The table below lists the elastic constant C44, shear modulus and minimum optical phonon frequency of 9 crystals that contain nitrogen, all calculated with PET-MAD-S 1.6 in UPET 0.3.1.

| crystal | structure | C44 (GPa) | shear modulus (GPa) | min. optical phonon at Γ (cm⁻¹) |
|---|---|---|---|---|
| Si4GePbN8 | R3m | 172 | 184.70 | 139 |
| Hf2NbVN4 | P-6m2 | 161 | 183.12 | 91 |
| Zr2TaNbN4 | P-6m2 | 167 | 179.04 | 107 |
| ScAl2GaN4 | P4mm | 210 | 171.80 | 152 |
| VW3CN3 | P3m1 | 133 | 163.07 | 76 |
| WMo3N4 | P-6m2 | 175 | 158.25 | 97 |
| Zr2Nb2CN3 | R-3m | 166 | 133.25 | 106 |
| Ga3AsPN | P3m1 | 46 | 48.93 | 67 |
| RbN3 | P4/mmm | 3 | 7.15 | 103 |

There is a general tendency in the table for a higher elastic constant C44 to go along with a higher minimum optical phonon frequency. Compare Hf2NbVN4 and RbN3: the elastic constant C44 is higher for Hf2NbVN4 (161 GPa, against 3 GPa), while the minimum optical phonon frequency is lower (91 cm⁻¹, against 103 cm⁻¹). No crystal here exceeds ScAl2GaN4 in minimum optical phonon frequency, which reaches 152 cm⁻¹, and none falls below Ga3AsPN, at 67 cm⁻¹. The crystals Si4GePbN8 and WMo3N4 have nearly the same elastic constant C44, 172 GPa and 175 GPa, yet their minimum optical phonon frequency differs clearly: 139 cm⁻¹ against 97 cm⁻¹.

Calculations of this kind do not show whether all of these crystals can actually be made, and some of them exist only on paper.